Computed band gaps in crystals with the rock-salt structure

The band gaps shown below were computed for 11 crystals with the rock-salt structure using G0W0@PBE in VASP 6.6.1. All calculations start from crystal structures that were first relaxed with PBEsol. The column for mean atomic mass is derived from the chemical formula rather than from the calculations.

| crystal | mean atomic mass (u) | band gap (eV) |
|---|---|---|
| TlBr | 142.14 | 3.087 |
| CsH | 66.96 | 4.224 |
| NaI | 74.95 | 5.799 |
| LiI | 66.92 | 6.077 |
| RbI | 106.18 | 6.146 |
| NaCl | 29.22 | 8.023 |
| CsF | 75.95 | 8.302 |
| RbF | 52.23 | 8.998 |
| LiCl | 21.20 | 9.067 |
| KF | 29.05 | 9.816 |
| BeO | 12.51 | 10.851 |

The largest band gap in the table belongs to BeO (10.851 eV), and the smallest to TlBr (3.087 eV). Crystals with a higher mean atomic mass tend to have a smaller band gap. An example of an exception is provided by RbI and CsH. The mean atomic mass is higher for RbI (106.18 u) than for CsH (66.96 u), but the band gap is larger for RbI, at 6.146 eV against 4.224 eV. Likewise, CsF has a higher mean atomic mass than LiI (75.95 u and 66.92 u, respectively), but the band gap of CsF is larger: 8.302 eV, compared with 6.077 eV for LiI. If we separate the 3 crystals that contain fluorine from the rest, their mean band gap is 9.039 eV, against 6.659 eV for the others. A consistent decline in band gap appears down the group in the series KF 9.816 eV, RbF 8.998 eV, CsF 8.302 eV.